### Calculated density and phonon-limited electron mobility at 300 K for crystals that contain aluminium

Calculated density and phonon-limited electron mobility at 300 K for 9 crystals that contain aluminium (r2SCAN, VASP 6.6.1). The mobility also draws on other calculations: HSE06 bands from VASP, and GGA electron–phonon couplings from Quantum ESPRESSO.

```
crystal,structure,density (g/cm³),electron mobility at 300 K (cm²/(V s))
Al4P3N,Amm2,2.54,626
Al4C3,R-3m,2.99,269
Al2GaAsP2,P3m1,3.41,405
AlGa2InP4,Amm2,3.90,624
Al2TeC,I-42d,4.31,547
AlGaSbAs,Pmm2,4.69,2041
Al2GaInN4,Amm2,5.15,1053
AlGa2N3,Imm2,5.21,1229
Al2GaBiAs2,I-4m2,5.21,12867
```

Where the density is higher, the phonon-limited electron mobility at 300 K tends to be higher as well. Compare Al2GaAsP2 with Al4P3N: Al2GaAsP2 has the higher density (3.41 g/cm³ against 2.54 g/cm³) but the lower phonon-limited electron mobility at 300 K (405 cm²/(V s) against 626 cm²/(V s)). Averaged over the 3 crystals that contain arsenic, the phonon-limited electron mobility at 300 K is 5104 cm²/(V s). The remaining crystals average 725 cm²/(V s). Of all entries, Al2GaBiAs2 shows the highest phonon-limited electron mobility at 300 K (12867 cm²/(V s)) and Al4C3 the lowest (269 cm²/(V s)). Al2GaInN4 and Al2GaBiAs2 have nearly the same density (5.15 g/cm³ and 5.21 g/cm³) but clearly different phonon-limited electron mobilities at 300 K (1053 cm²/(V s) and 12867 cm²/(V s)).